Table of calculated electron affinity and band gap for films that contain indium

The table below lists the electron affinity and band gap of 6 films that contain indium, calculated at the r2SCAN+D3(BJ) level with the unnamed plane-wave code. The geometries were taken from earlier relaxations performed with r2SCAN.

| crystal | crystal structure | film | electron affinity (eV) | band gap (eV) |
|---|---|---|---|---|
| In5Sb2P3(100) | Imm2 | 8.6 Å | 3.8 | 1.37 |
| Ga3InSb2As2(11-20) | P3m1 | 10.7 Å | 4.0 | 0.89 |
| In5P3N2(11-20) | R3m | 7.8 Å | 4.5 | 0.88 |
| In3AsP2(11-20) | P3m1 | 6.4 Å | 4.5 | 0.87 |
| GaIn5N6(10-10) | P31m | 5.2 Å | 4.7 | 0.48 |
| AlGaIn2Sb4(010) | Cm | 6.8 Å | 4.5 | 0.37 |

In general, a larger band gap goes along with a smaller electron affinity in this set. Not all pairs follow the trend. For GaIn5N6(10-10), the band gap is larger than for AlGaIn2Sb4(010) (0.48 eV against 0.37 eV), while the electron affinity of GaIn5N6(10-10) (4.7 eV) is larger than that of AlGaIn2Sb4(010) (4.5 eV). Averaged over the 3 crystals that contain antimony, the electron affinity is 4.1 eV, compared with 4.6 eV for the others. Among the crystals in the table, GaIn5N6(10-10) has the largest electron affinity (4.7 eV), whereas In5Sb2P3(100) has the smallest (3.8 eV).